Crystals of space group P-6m2 that contain antimony: lattice parameter a and density of states near the Fermi level

Calculated values of the lattice parameter a and density of states near the Fermi level for 6 crystals of space group P-6m2 that contain antimony are collected in the table. The calculations used WC in SIESTA. One column is not a calculated result: the mean atomic mass, which is fixed by the formula.

| crystal | mean atomic mass (u) | a (Å) | DOS within 0.2 eV of the Fermi level (states/eV per atom) |
|---|---|---|---|
| TlSb2P3 | 90.14 | 4.7245 | 0.554 |
| SnSbF | 86.49 | 4.5422 | 0.484 |
| MgZnGeSb2 | 81.17 | 4.2805 | 0.363 |
| GaSb2P3 | 67.69 | 4.5461 | 0.346 |
| InSb2P3 | 75.21 | 4.6288 | 0.341 |
| AlSb2P3 | 60.57 | 4.5163 | 0.300 |

On the whole, the density of states near the Fermi level is higher where the mean atomic mass is higher. The tendency does not hold for InSb2P3 and GaSb2P3: InSb2P3 has the higher mean atomic mass, 75.21 u against 67.69 u, but a lower density of states near the Fermi level, 0.341 states/eV per atom against 0.346 states/eV per atom.